## Crystals of three elements: density of states near the Fermi level, minimum optical phonon frequency, band gap and volume per atom

Below are PBE+D3(BJ) results for 15 crystals of three elements. The calculations were run in CP2K and give the density of states near the Fermi level, minimum optical phonon frequency, band gap and volume per atom of each crystal.

| crystal | structure | DOS within 0.2 eV of the Fermi level (states/eV per atom) | min. optical phonon at Γ (cm⁻¹) | band gap (eV) | volume per atom (Å³) |
|---|---|---|---|---|---|
| LaZnCu | Imm2 | 0.739 | 64 | 0.000 | 20.530 |
| SrSnTe3 | P6_3/mmc | 0.714 | -60 | 0.000 | 33.682 |
| Ag2HgBi | F-43m | 0.582 | 57 | 0.000 | 22.094 |
| SrSnSe3 | P6_3/mmc | 0.497 | -78 | 0.000 | 28.107 |
| CuAuSn8 | C222 | 0.431 | 32 | 0.000 | 24.921 |
| ZnGeN2 | P-6m2 | 0.392 | -221 | 0.000 | 13.168 |
| ZnInAs | half-Heusler | 0.324 | 107 | 0.000 | 23.529 |
| AlSb2As3 | I-4m2 | 0.302 | -26 | 0.000 | 28.226 |
| ZnSiN2 | P-6m2 | 0.275 | -227 | 0.000 | 11.607 |
| Al2PN | P3m1 | 0.261 | 79 | 0.000 | 14.872 |
| Zn3TeSe2 | P-3m1 | 0.245 | 38 | 0.000 | 20.160 |
| CaIn2Si2 | P4mm | 0.170 | 37 | 0.000 | 27.359 |
| Zn2BiBr | R3m | 0.162 | -70 | 0.000 | 30.863 |
| Ca2ZnBi2 | Ibam | 0.109 | 45 | 0.000 | 29.509 |
| In4Sb3P | P3m1 | 0.057 | 25 | 0.000 | 32.884 |

Of all crystals listed, ZnInAs has the highest minimum optical phonon frequency (107 cm⁻¹). ZnSiN2 has the lowest minimum optical phonon frequency (-227 cm⁻¹). The data give no sign of a systematic connection between minimum optical phonon frequency and volume per atom. 3 crystals in the table contain nitrogen. Their mean minimum optical phonon frequency is -123 cm⁻¹. The remaining crystals average 14 cm⁻¹.

Imaginary phonon frequencies appear in the table as negative values. A structure with at least one of them is not stable in this form.